### Computed band gap and mean nearest-neighbour distance across crystals of three elements

The table lists the band gap and mean nearest-neighbour distance of 19 crystals of three elements, calculated with LDA in CP2K 2026.2.

```
crystal            band gap (eV)  mean nearest-neighbour distance (Å)
Sn4SeS7 (Cm)               0.755                               2.5649
YGaO3 (R3c)                3.917                               1.9885
Ti2InAg (P4mm)             0.000                               2.7815
ZnCd3Te4 (P-43m)           0.813                               2.6882
ZnCd2Te3 (Imm2)            0.828                               2.6713
Cd4Se3S (P-43m)            0.467                               2.5598
GaCdCu (Pmmm)              0.000                               2.5386
Al5Sb4As (R3m)             0.538                               2.5775
Zr3Si3P8 (P-6)             0.000                               2.3426
SbTeI (P3m1)               0.740                               3.0390
Hg5Se2S3 (R3m)             0.000                               2.5455
Sc3SnB (Pm-3m)             0.000                               2.4637
TlFe3Te3 (P6_3/m)          0.000                               2.6597
FeNi2S4 (spinel)           0.000                               2.1168
BiSb3Te6 (R3m)             0.000                               3.0394
Y2Sc3N5 (C2/m)             0.000                               2.2455
Ga2InN3 (P6_3mc)           0.643                               1.9621
AlB2Sb3 (Fmm2)             0.000                               2.1849
CoNi3Si8 (R-3m)            0.000                               2.2765
```

The mean nearest-neighbour distance ranges from 1.9621 Å for Ga2InN3 to 3.0394 Å for BiSb3Te6. No consistent relation between the band gap and the mean nearest-neighbour distance is apparent here.